## Exercise: distance to the site's neighbours and change in volume per atom for a set of point defects in crystals that contain lead

The table below listed the distance to the site's neighbours and change in volume per atom of 11 point defects in crystals that contain lead, all calculated with PBEsol in VASP.

```
crystal   crystal structure                                              defect  mean distance to neighbours (Å)  change in volume (%)
CaSnPb2              P4/mmm                                            12.5% Sr                            3.450                 0.465
MgPb2                 P-6m2                          Sb-doped, cell of 24 atoms                            3.314                −0.498
Sn4PbSe5             I4/mmm                                              10% Cl                            3.062                 0.940
PbS2                   Ibam       25% In, +1% biaxial strain in the (100) plane                            3.006                −1.551
PdPb2                I4/mcm                                            12.5% Pt                            2.947                 0.107
Pb3TeSe2              P-3m1  16.7% Ga, −1.5% biaxial strain in the (0001) plane                            2.937                −3.038
Pb2SeS                 R-3m                                               25% P                            2.909                −1.456
SiPbS3                  R3c                                            12.5% Bi                            2.571                 0.590
WPb2O5                 C2/m                                            12.5% Sb                            2.316                −2.022
HgPbO3                 R-3c                                             8.33% N                            2.224                 0.679
PbTiO3                 Cmm2   16.7% In, −0.5% biaxial strain in the (110) plane                            2.101                 1.357
```

Reading down the column, we found the largest change in volume per atom for PbTiO3 with 16.7% In (1.357 %) and the smallest change in volume per atom for Pb3TeSe2 with 16.7% Ga (−3.038 %). We found no clear connection between distance to the site's neighbours and change in volume per atom among these crystals.